# Values of density of states near the Fermi level and maximum atomic spin moment in a set of crystals of space group P-6m2 that contain oxygen

For 10 crystals of space group P-6m2 that contain oxygen, the density of states near the Fermi level and maximum atomic spin moment were calculated with PBEsol using GPAW, and the results are collected below.

| crystal | DOS within 0.2 eV of the Fermi level (states/eV per atom) | max. spin moment of an atom (μB) |
|---|---|---|
| Ti2Se2O | 0.98 | 0.4 |
| Ti2Te2O | 0.94 | 0.6 |
| BaSrCo2O6 | 0.47 | 0.8 |
| MgCuO2 | 0.45 | 0.2 |
| Lu2MoN2O2 | 0.30 | 0.6 |
| Y2MoN2O2 | 0.28 | 0.7 |
| Sc2CoSnO6 | 0.24 | 2.6 |
| MnIn2FeO6 | 0.19 | 3.8 |
| MnZnO2 | 0.16 | 4.3 |
| Sc2CrN2O2 | 0.16 | 1.3 |

A larger maximum atomic spin moment mostly goes with a lower density of states near the Fermi level, though not in every case. Compared with MgCuO2, Ti2Te2O has a larger maximum atomic spin moment (0.6 μB versus 0.2 μB) and yet a higher density of states near the Fermi level (0.94 states/eV per atom versus 0.45 states/eV per atom). The same kind of exception is seen for BaSrCo2O6 relative to Lu2MoN2O2. The maximum atomic spin moment of BaSrCo2O6 is larger at 0.8 μB versus 0.6 μB, yet its density of states near the Fermi level of 0.47 states/eV per atom is higher than the 0.30 states/eV per atom found for Lu2MoN2O2.